### Numerical experiment: effective hole mass and formation energy of crystals that contain arsenic

r2SCAN calculations in VASP 6.6.1 supplied the effective hole mass and formation energy of the 9 crystals that contain arsenic in the following table.

```
crystal              hole mass (mₑ)  formation energy (eV/atom)
Sc3AgAs2Te2 (P-4m2)             1.4                       −0.96
Al4GaSb2As3 (R3m)               0.2                       −0.40
Al3Ga2AsP4 (Imm2)               0.3                       −0.63
Al5As2P2N (R3m)                 0.3                       −0.63
Y2Mg3As4 (P-43m)                0.5                       −0.94
ZnAl4As4S (R3m)                 0.3                       −0.70
Ga2InAs3 (I-4m2)                0.1                       −0.41
AlGaIn3AsP4 (Cm)                0.2                       −0.45
AlGa4Sb2As3 (Cm)                0.1                       −0.37
```

AlGa4Sb2As3 shows the highest formation energy in the table (−0.37 eV/atom), Sc3AgAs2Te2 the lowest (−0.96 eV/atom). On the whole, the effective hole mass is smaller where the formation energy is higher. Al4GaSb2As3 and Ga2InAs3 do not fit the pattern. With −0.40 eV/atom, Al4GaSb2As3 has a higher formation energy than Ga2InAs3 with −0.41 eV/atom, yet the effective hole mass of Al4GaSb2As3 (0.2 mₑ) is larger than that of Ga2InAs3 (0.1 mₑ). For the 5 crystals that contain gallium, the mean formation energy comes to −0.45 eV/atom. The remaining crystals average −0.81 eV/atom.